Crystals that contain carbon: elastic constant C13 and Poisson's ratio

Here are 8 crystals that contain carbon with their elastic constant C13 and Poisson's ratio. Every value comes from a PET-OMAD-S calculation in UPET.

```
crystal    structure  C13 (GPa)  Poisson's ratio
ZrVCN            R3m     163.33           0.2448
Hf3Nb2CN4       R-3m     184.91           0.2561
TiRuWC         P-6m2     169.82           0.3411
BaAl2C2        P-3m1      51.69           0.2042
Hf3Si5C8         P-4     152.27           0.3407
Zr2HfC3       I4/mmm      90.49           0.2356
GePbC2         P-4m2      91.16           0.2519
TiTaC2        P4/mmm     100.05           0.2390
```

Looking at Poisson's ratio, the range runs from 0.2042 for BaAl2C2 up to 0.3411 for TiRuWC. A higher Poisson's ratio usually comes with a higher elastic constant C13 here, with some exceptions. TiRuWC breaks this: its Poisson's ratio is higher than that of Hf3Nb2CN4, 0.3411 against 0.2561, yet its elastic constant C13 is lower, 169.82 GPa against 184.91 GPa. Compare Hf3Nb2CN4 and GePbC2: the Poisson's ratio is almost equal (0.2561 against 0.2519), the elastic constant C13 is not (184.91 GPa against 91.16 GPa).

Keep in mind that these calculations say nothing about whether each crystal can be made. Some are known only on paper.